We used UPET with PET-OMat-S+D3(BJ) to calculate the density and mean nearest-neighbour distance of 12 crystals that contain lead. The table shows what came out. The mean atomic mass in the table is not a calculated result, since it follows directly from the formula.

| crystal | structure | density (g/cm³) | mean nearest-neighbour distance (Å) | mean atomic mass (u) |
|---|---|---|---|---|
| TiPb9O11 | P4 | 8.97 | 2.212 | 99 |
| HfAl2PbO6 | P4/mmm | 8.74 | 1.985 | 54 |
| PbTiO3 | P4mm | 7.77 | 2.005 | 61 |
| HgPbSe2 | P3m1 | 7.37 | 2.724 | 141 |
| BaTi2PbO6 | Fm-3m | 7.09 | 2.152 | 54 |
| PbI2 | P3m1 | 6.10 | 3.238 | 154 |
| Li2TiPbO4 | I-4m2 | 5.58 | 2.073 | 42 |
| Mg2PbI6 | R3m | 5.24 | 3.025 | 113 |
| CsRbPb2Br6 | P4/mmm | 4.46 | 3.195 | 111 |
| Cs2SnPbBr6 | P4/mmm | 4.38 | 3.167 | 107 |
| Si4PbC7 | P-6 | 4.30 | 1.696 | 34 |
| K4PbCS | R3m | 2.77 | 2.810 | 58 |

When we compare the mean nearest-neighbour distance with the mean atomic mass, we see that a larger mean nearest-neighbour distance usually comes with a higher mean atomic mass. Cs2SnPbBr6 and HgPbSe2 depart from this pattern. The mean nearest-neighbour distance is larger for Cs2SnPbBr6 (3.167 Å) than for HgPbSe2 (2.724 Å), yet the mean atomic mass of Cs2SnPbBr6, at 107 u, is lower than the 141 u found for HgPbSe2. BaTi2PbO6 and PbTiO3 also break the pattern: BaTi2PbO6 has the larger mean nearest-neighbour distance (2.152 Å against 2.005 Å), yet its mean atomic mass of 54 u is lower than the 61 u of PbTiO3. Looking at the mean nearest-neighbour distance, the two ends are PbI2 (3.238 Å) and Si4PbC7 (1.696 Å).